Films with (100) faces that contain oxygen: calculated maximum atomic spin moment and surface energy

The table below lists the maximum atomic spin moment and surface energy of 8 films with (100) faces that contain oxygen, which I calculated with PBEsol in the unnamed plane-wave code.

| crystal | crystal structure | film | max. spin moment of an atom (μB) | surface energy (J/m²) |
|---|---|---|---|---|
| VO2(100) | P4_2/mnm | 4.5 Å | 0.76 | 0.8 |
| Sr2HfRuO6(100) | I4/m | 5.6 Å | 0.86 | 1.3 |
| VWO4(100) | Cmmm | 9.9 Å | 0.98 | 1.3 |
| K4IrO4(100) | I4/m | 7.8 Å | 1.08 | 0.5 |
| Li2VAlO4(100) | Pmmn | 10.1 Å | 1.40 | 0.7 |
| Sr2CoCu2S2O2(100) | I4/mmm | 3.8 Å | 2.08 | 0.8 |
| TaCrO4(100) | Pmn2_1 | 6.1 Å | 2.18 | 1.2 |
| Sr2FeCuSO3(100) | P4/nmm | 7.7 Å | 3.45 | 0.8 |

Knowing the maximum atomic spin moment of a crystal in this set tells me little about its surface energy.